# Computed values of layer spacing, energy above the bulk and mean nearest-neighbour distance for sheets that contain chlorine

I used SevenNet 0.13.0 with SevenNet-0+D3(BJ) to calculate the layer spacing, energy above the bulk and mean nearest-neighbour distance of 7 sheets that contain chlorine. The table collects the results.

| crystal | form | layer spacing (Å) | energy above the bulk (J/m²) | mean nearest-neighbour distance (Å) |
|---|---|---|---|---|
| LuTlAsCl | 2 layers | 7.926 | 0.30 | 2.83 |
| CdCl2 | 2 layers | 5.919 | 0.18 | 2.66 |
| CuSbPCl | 3 layers | 7.124 | 0.62 | 2.50 |
| MgZnCl4 | 2 layers | 5.923 | 0.18 | 2.47 |
| NbS2Cl2 | 2 layers | 6.010 | 0.34 | 2.33 |
| Cu2WP2Cl2 | 3 layers | 5.286 | 0.46 | 2.28 |
| CuCl2 | 2 layers | 5.690 | 0.21 | 2.28 |

A mean energy above the bulk of 0.43 J/m² is found for the 3 crystals that contain copper, against 0.25 J/m² for the remaining ones. I see no clear relation between the mean nearest-neighbour distance and the energy above the bulk in this table.